Using MACE 0.3.16 at the MACE-MPA-0 level, we obtain the Poisson's ratio, estimated Vickers hardness and volume per atom of 8 crystals that contain nitrogen, listed in the table.

<table>
<tr><th>crystal</th><th>structure</th><th>Poisson's ratio</th><th>estimated Vickers hardness (GPa)</th><th>volume per atom (Å³)</th></tr>
<tr><td>B4PN3</td><td>P-43m</td><td>0.2995</td><td>16</td><td>7.62</td></tr>
<tr><td>B3PN2</td><td>Imm2</td><td>0.2705</td><td>16</td><td>8.08</td></tr>
<tr><td>B6As2PN3</td><td>P31m</td><td>0.2998</td><td>13</td><td>9.67</td></tr>
<tr><td>Si3Ge3N8</td><td>C2</td><td>0.2659</td><td>18</td><td>10.72</td></tr>
<tr><td>AlGaInN3</td><td>Cm</td><td>0.2744</td><td>13</td><td>12.59</td></tr>
<tr><td>GaIn2N3</td><td>Cm</td><td>0.2860</td><td>9</td><td>14.55</td></tr>
<tr><td>Al2Ga4P3N3</td><td>Cm</td><td>0.2997</td><td>6</td><td>15.60</td></tr>
<tr><td>AlIn2P2N</td><td>P3m1</td><td>0.3172</td><td>5</td><td>20.78</td></tr>
</table>

Among the crystals, AlIn2P2N reaches the largest volume per atom with 20.78 Å³, while B4PN3 shows the smallest volume per atom with 7.62 Å³. Sorting by estimated Vickers hardness, we find that the volume per atom mostly falls as the estimated Vickers hardness rises.

Si3Ge3N8 departs from this tendency. Its estimated Vickers hardness is higher than that of B4PN3 (18 GPa against 16 GPa), but its volume per atom is larger (10.72 Å³ against 7.62 Å³). The mean volume per atom is 8.46 Å³ among the 3 crystals that contain boron and 14.85 Å³ among the others.